Overview of crystals of two elements with calculated Fermi velocity and density of states near the Fermi level

The values in this table come from vdW-DF-cx calculations in SIESTA and cover the Fermi velocity and density of states near the Fermi level of 9 crystals of two elements. Before these calculations, we relax all crystal structures with r2SCAN. Unlike the other columns, the mean atomic mass requires no calculation beyond the formula.

```
crystal,structure,mean Fermi velocity (×10⁵ m/s),mean atomic mass (u),DOS within 0.2 eV of the Fermi level (states/eV per atom)
Ti2Mo,I4/mmm,2.6,63.9,1.6
FeCo3,Cu3Au type,2.9,58.2,1.1
RuW,Imma,3.2,142.5,1.1
NbNi3,I4/mmm,4.0,67.2,0.4
V2Mo,I4/mmm,4.0,65.9,1.2
Nb2Mo,I4/mmm,5.4,93.9,0.9
IrMo,Pmma,5.7,144.1,0.7
NbRe,Cmmm,7.1,139.6,0.6
NbW,Cmmm,7.6,138.4,0.6
```

Ranking the crystals by Fermi velocity and by density of states near the Fermi level gives broadly opposite orders, with a higher Fermi velocity usually meaning a lower density of states near the Fermi level. IrMo departs from this tendency: its Fermi velocity is higher than that of NbNi3 (5.7 ×10⁵ m/s against 4.0 ×10⁵ m/s), yet its density of states near the Fermi level is higher (0.7 states/eV per atom against 0.4 states/eV per atom). The 4 crystals that contain niobium have a mean density of states near the Fermi level of 0.6 states/eV per atom, the others a mean of 1.1 states/eV per atom. The density of states near the Fermi level ranges from 0.4 states/eV per atom for NbNi3 to 1.6 states/eV per atom for Ti2Mo.